# Formation energy, mean nearest-neighbour distance and shear modulus of crystals that contain magnesium

Below are formation energy, mean nearest-neighbour distance and shear modulus of 18 crystals that contain magnesium, calculated with MACE-MPA-0 using MACE.

| crystal | structure | formation energy (eV/atom) | mean nearest-neighbour distance (Å) | shear modulus (GPa) |
|---|---|---|---|---|
| MgZn4O5 | Imm2 | -1.81 | 1.9972 | 42.64 |
| Na4Mg2SeS3 | Fmm2 | -1.12 | 2.6729 | 13.65 |
| MgCd4Te4S | Cm | -0.59 | 2.7403 | 12.97 |
| Mg4SiSnO8 | I-4 | -2.58 | 1.8568 | 35.61 |
| RbMgHBr2 | Pmmm | -1.25 | 2.5947 | 17.94 |
| Mg2HgSe2S | Imm2 | -0.91 | 2.5654 | 16.33 |
| Na2Mg2SbP | Cm | -0.39 | 2.7051 | 12.12 |
| Mg3Sn | P6_3/mmc | -0.11 | 3.1565 | 13.46 |
| Mg2Cd6Se5S3 | Cm | -0.80 | 2.5877 | 14.53 |
| MgZn2CdO4 | Amm2 | -1.72 | 2.0164 | 26.77 |
| MgB2 | P6/mmm | -0.14 | 2.0031 | 113.08 |
| MgZn3Se2S2 | Cmm2 | -0.89 | 2.4213 | 25.59 |
| Mg4ZnCdAs4 | Pm | -0.44 | 2.6510 | 19.62 |
| Mg4InSb | R-3m | -0.15 | 2.8903 | 14.60 |
| Mg4ZnO5 | Immm | -2.56 | 2.1246 | 99.81 |
| MgAu2 | I4/mmm | -0.48 | 2.8630 | 25.41 |
| MgPbSe2 | R-3m | -0.87 | 2.8792 | 26.74 |
| Mg2Zn3CdTe2Se4 | Cm | -0.79 | 2.5762 | 17.91 |

The highest shear modulus in the table belongs to MgB2, at 113.08 GPa, and the lowest to Na2Mg2SbP, at 12.12 GPa. As a rule, the entries with a higher shear modulus are those with a smaller mean nearest-neighbour distance. The trend does not hold for MgPbSe2 and Mg2Cd6Se5S3. Although the shear modulus of MgPbSe2 is higher (26.74 GPa versus 14.53 GPa), its mean nearest-neighbour distance is larger (2.8792 Å versus 2.5877 Å). Close in shear modulus, at 26.77 GPa and 26.74 GPa, the crystals MgZn2CdO4 and MgPbSe2 are far apart in mean nearest-neighbour distance, at 2.0164 Å and 2.8792 Å. The 4 crystals that contain oxygen have a mean shear modulus of 51.21 GPa, the others one of 24.57 GPa.